We computed substitution energy and distance to the site's neighbours with PET-OMAD-S in UPET for 9 arsenic-doped crystals, and the table gives the results.

| crystal | crystal structure | defect | substitution energy (eV) | mean distance to neighbours (Å) |
|---|---|---|---|---|
| Si3C | P-4m2 | As-doped, +1.2% biaxial strain in the (001) plane, cell of 32 atoms | 1.2 | 2.1303 |
| BaAl2P2 | P6_3/mmc | As-doped, cell of 30 atoms | 0.1 | 2.5293 |
| Hg4Te3Se | P-43m | As-doped, cell of 32 atoms | 0.9 | 2.5636 |
| MgZn2Te3 | P3m1 | As-doped, cell of 24 atoms | 1.1 | 2.4168 |
| CdCu2GeTe4 | I-42m | As-doped, cell of 32 atoms | 0.4 | 2.4243 |
| Si4Ge3 | Imm2 | As-doped, cell of 28 atoms | 0.5 | 2.4393 |
| Zr2Si | I4/mcm | As-doped, cell of 24 atoms | -0.5 | 2.7935 |
| BeTe | wurtzite | As-doped, cell of 36 atoms | 0.8 | 2.2147 |
| AlGaIn4P6 | Pm | As-doped, cell of 24 atoms | 0.1 | 2.5434 |

- For most of these crystals, a higher substitution energy goes along with a smaller distance to the site's neighbours.
- The tendency does not hold for As-doped Hg4Te3Se and As-doped CdCu2GeTe4. The substitution energy is 0.9 eV for As-doped Hg4Te3Se and 0.4 eV for As-doped CdCu2GeTe4, while the distance to the site's neighbours is 2.5636 Å and 2.4243 Å respectively, so the distance to the site's neighbours of As-doped Hg4Te3Se is larger.
- The substitution energy runs from -0.5 eV for As-doped Zr2Si up to 1.2 eV for As-doped Si3C.
- If we split the table, the 4 crystals that contain tellurium average 0.8 eV in substitution energy, the remaining ones 0.3 eV.

We treat neutral defects only, with energies given for exchange of atoms with the pure elements.